We calculated the volume per atom and density of 6 crystals of space group Pm-3m that contain carbon with PBE, using VASP 6.6.1, and the results are collected in the following table. Only the mean atomic mass is taken directly from the formula rather than from the calculations.

```
crystal  volume per atom (Å³)  mean atomic mass (u)  density (g/cm³)
Os4C                     13.1                   155             19.6
Re2C3                    12.2                    82             11.1
Zr3CdC                   19.1                    80              6.9
TiC                      12.8                    30              3.9
GaC4                      8.4                    24              4.6
Si2C3                    10.6                    18              2.9
```

The data suggest that the mean atomic mass is generally higher in crystals whose volume per atom is larger. An exception is Zr3CdC: its volume per atom (19.1 Å³) is larger than that of Os4C (13.1 Å³), yet its mean atomic mass (80 u) is lower than that of Os4C (155 u). Among the crystals considered, Zr3CdC has the largest volume per atom (19.1 Å³) and GaC4 the smallest (8.4 Å³).